# Work function and density of states near the Fermi level of films with (100) faces

We ran vdW-DF-cx calculations in SIESTA on 10 films with (100) faces, and what you see in the table are the resulting work function and density of states near the Fermi level. One thing to keep in mind: the structures were relaxed beforehand with a different method, PBE.

```
crystal          crystal structure    film  work function (eV)  DOS within 0.2 eV of the Fermi level (states/eV per atom)
CrO2(100)                 P4_2/mnm  11.1 Å                6.03                                                      0.354
VO2(100)                  P4_2/mnm  11.5 Å                5.77                                                      0.461
TiNiSi2(100)                Pmn2_1   5.7 Å                4.35                                                      0.746
TiMoSi2Ge2(100)                 C2   8.4 Å                4.34                                                      0.541
Al4RuMo(100)                  Cmmm   9.1 Å                4.23                                                      0.861
LaIr2Si2(100)               I4/mmm   6.2 Å                3.94                                                      0.625
TaNbTeC(100)                  Imm2   6.4 Å                3.74                                                      0.527
HfWO4(100)                   I-4m2   4.0 Å                3.72                                                      0.548
TiSi(100)                     Cmmm   5.5 Å                3.71                                                      0.893
WMo(100)                      Cmmm   9.5 Å                3.47                                                      1.002
```

If you sort by density of states near the Fermi level, the work function mostly goes down, so a higher density of states near the Fermi level tends to come with a smaller work function. Against the trend, TiNiSi2(100) has a higher density of states near the Fermi level than TaNbTeC(100), 0.746 states/eV per atom against 0.527 states/eV per atom, and a work function that is larger, 4.35 eV against 3.74 eV.

Going by the trend, Al4RuMo(100) has the higher density of states near the Fermi level, 0.861 states/eV per atom against 0.548 states/eV per atom for HfWO4(100), so one would expect the usual ordering in work function. It does not hold here either, since 4.23 eV for Al4RuMo(100) is larger than 3.72 eV for HfWO4(100). For the density of states near the Fermi level, the 3 crystals that contain oxygen give a mean of 0.454 states/eV per atom, and all the others a mean of 0.742 states/eV per atom. For density of states near the Fermi level, the two ends are WMo(100) at 1.002 states/eV per atom and CrO2(100) at 0.354 states/eV per atom.